The mean nearest-neighbour distance and band gap of selected crystals that contain magnesium, as calculated

For 11 crystals that contain magnesium, we report the mean nearest-neighbour distance and band gap as obtained from calculations with PBEsol, run in VASP. The mean atomic mass in the table is not a result of the calculations but follows directly from the chemical formula.

| crystal | mean atomic mass (u) | mean nearest-neighbour distance (Å) | band gap (eV) |
|---|---|---|---|
| MgZn3Se4 (Pm) | 67 | 2.454 | 1.4 |
| MgCdO2 (P-4m2) | 42 | 2.038 | 1.0 |
| MgFeCuMo (P4mm) | 60 | 2.572 | 0.0 |
| Mg2ZnO3 (P6_3mc) | 27 | 1.974 | 2.0 |
| Y2MgC2 (P-6m2) | 45 | 2.311 | 0.0 |
| LuMgZn3In3 (P-4m2) | 92 | 2.954 | 0.0 |
| BaMg4 (I4/mmm) | 47 | 3.165 | 0.0 |
| Mg3CdF8 (P2/m) | 28 | 2.006 | 4.7 |
| MgGa2In2CdO8 (Pm) | 45 | 2.009 | 1.2 |
| MgZn (Fd-3m) | 45 | 2.815 | 0.0 |
| K2MgZnH6 (Fm-3m) | 17 | 2.059 | 0.2 |

The mean band gap is 2.3 eV among the 3 crystals that contain cadmium and 0.5 eV among the rest. A larger band gap mostly goes together with a smaller mean nearest-neighbour distance in this set, with some exceptions. Set against MgCdO2, MgZn3Se4 breaks the pattern: with 1.4 eV its band gap is larger than the 1.0 eV of MgCdO2, but with 2.454 Å its mean nearest-neighbour distance is larger than the 2.038 Å of MgCdO2.